**Table of films with (11-20) faces with minimum direct gap and ionisation energy**

Below are minimum direct gap and ionisation energy for 8 films with (11-20) faces. All numbers come from our own HSE06 calculations in VASP. We take structures that were relaxed beforehand with PBEsol, not with the method of these calculations.

```
crystal          crystal structure    film  minimum direct gap (eV)  ionisation energy (eV)
Al2AsP(11-20)                  R3m  17.7 Å                     2.13                   5.929
CaCdAsBr(11-20)              P-6m2   7.2 Å                     2.54                   4.963
Sc3C2F(11-20)                P-3m1   6.6 Å                     1.49                   3.558
ZnCd2Te3(11-20)               P3m1   4.5 Å                     2.89                   5.849
Al2SbP(11-20)                  R3m  10.3 Å                     1.41                   5.359
MgCdTe2(11-20)                 R3m   4.6 Å                     3.19                   6.154
AlP(11-20)                wurtzite   7.7 Å                     2.61                   6.362
ScZnAlO4(11-20)                R3m   8.0 Å                     4.86                   6.992
```

For the ionisation energy, ScZnAlO4(11-20) leads the table with 6.992 eV, and Sc3C2F(11-20) comes last with 3.558 eV. The table shows the ionisation energy mostly following the minimum direct gap: larger minimum direct gap, higher ionisation energy. Not every pair follows the pattern. For CaCdAsBr(11-20) and Al2AsP(11-20), the minimum direct gaps are 2.54 eV and 2.13 eV, so CaCdAsBr(11-20) has the larger minimum direct gap, yet the ionisation energies are 4.963 eV and 5.929 eV, and the ionisation energy of CaCdAsBr(11-20) is the lower one. Averaged over the 4 crystals that contain aluminium, the ionisation energy is 6.160 eV, against 5.131 eV for the rest.